For each of 9 point defects in crystals that contain sulfur, the following table gives the outward shift of the neighbours and defect formation energy as calculated with PBEsol in VASP.

```
crystal     crystal structure                                                      defect  mean outward shift of neighbours (Å)  defect formation energy (eV)
Sb4Se5S                     –     S-on-Se antisite (site 1 of 3), sheet, cell of 20 atoms                                −0.056                         −0.07
Zn4HgSe2S3                R3m           Hg-on-Zn antisite (site 4 of 4), cell of 30 atoms                                 0.174                          1.31
TlBiS2                   R-3m                                Tl vacancy, cell of 27 atoms                                 0.031                          1.33
PdS2                        –                         Pd vacancy, sheet, cell of 23 atoms                                −0.146                          1.59
Pb3SeS2                 P-3m1                   S vacancy (site 2 of 2), cell of 35 atoms                                −0.069                          2.06
Zn2BeCd3S6               P3m1                   S vacancy (site 5 of 6), cell of 35 atoms                                −0.355                          2.07
In2SeS                 Pmn2_1  Se-on-In antisite (next to 1 In and 3 S), cell of 32 atoms                                 0.097                          2.26
ReMoTe2S2                Imm2                                Re vacancy, cell of 23 atoms                                −0.122                          2.39
Al2S3                    R-3c                                Al vacancy, cell of 29 atoms                                 0.009                          3.30
```

Comparing the defect formation energy with the outward shift of the neighbours across the table reveals no systematic trend. On average, crystals that contain selenium (4 of them) show an outward shift of the neighbours of 0.036 Å, and the others one of −0.117 Å.